The calculations used SevenNet-0 as implemented in SevenNet 0.13.0. They were carried out for 14 crystals that contain niobium. The table gives the resulting Poisson's ratio and Young's modulus.

```
crystal,structure,Poisson's ratio,Young's modulus (GPa)
TiNbAlMo,F-43m,0.45,48.3
TiNbRhMo,F-43m,0.44,80.6
Nb4CN3,Cmmm,0.38,206.9
LiNbS2,P-6m2,0.36,50.7
TaNb3O8,Cmmm,0.36,176.9
Nb3SbO10,Cm,0.36,76.5
TaNbAg2O6,R-3,0.35,144.8
Nb2GaInO8,P2,0.35,145.3
Hf2TiNbO8,Pmmm,0.33,205.9
Ta2NbVN4,Amm2,0.33,354.5
NbMoN2,Pmm2,0.32,302.5
Sr4Hf3NbO12,P-1,0.31,174.6
Ta3NbN4,C2,0.31,385.2
TiNb2C3,Immm,0.30,341.4
```

Where the Young's modulus is higher, the Poisson's ratio is mostly lower. Nb4CN3 does not fit this pattern when set beside TaNbAg2O6. Its Young's modulus is higher, 206.9 GPa against 144.8 GPa. Its Poisson's ratio is higher, 0.38 against 0.35.